### Maximum atomic spin moment and maximum gap near the Fermi level of point defects in crystals that contain potassium from calculation

For 10 point defects in crystals that contain potassium, the table reports maximum atomic spin moment and maximum gap near the Fermi level. All entries come from PBEsol calculations run in Quantum ESPRESSO.

| crystal | crystal structure | defect | max. spin moment of an atom (μB) | max. gap near the Fermi level (eV) |
|---|---|---|---|---|
| KLaTi2O6 | P4/mmm | 16.7% N | 0.535 | 1.06 |
| K4PtGeF12 | P-3m1 | H interstitial, cell of 37 atoms | 0.452 | 0.94 |
| KLiNb2O6 | C2 | Zr-doped, cell of 30 atoms | 0.420 | 2.80 |
| K3Mo2IO7 | P6_3/mmc | V-doped, cell of 26 atoms | 0.315 | 2.97 |
| K2PtI6 | P4/mnc | Te-doped, cell of 36 atoms | 0.304 | 0.36 |
| K3BiO3 | P2_13 | Cd-doped, cell of 28 atoms | 0.236 | 2.53 |
| KAlGeO4 | P31c | Bi-doped, cell of 42 atoms | 0.204 | 2.39 |
| KLaSiS4 | P2_1/m | 12.5% Cl | 0.142 | 1.09 |
| K4ZnP2 | R-3m | Ag-doped, +3% biaxial strain in the (0001) plane, cell of 28 atoms | 0.127 | 0.72 |
| K2BrCl | R-3m | Cl vacancy, cell of 27 atoms | 0.016 | 3.59 |

Among all entries, KLaTi2O6 with 16.7% N shows the largest maximum atomic spin moment (0.535 μB) and the Cl vacancy in K2BrCl the smallest (0.016 μB). Here, maximum gap near the Fermi level and maximum atomic spin moment show no consistent connection.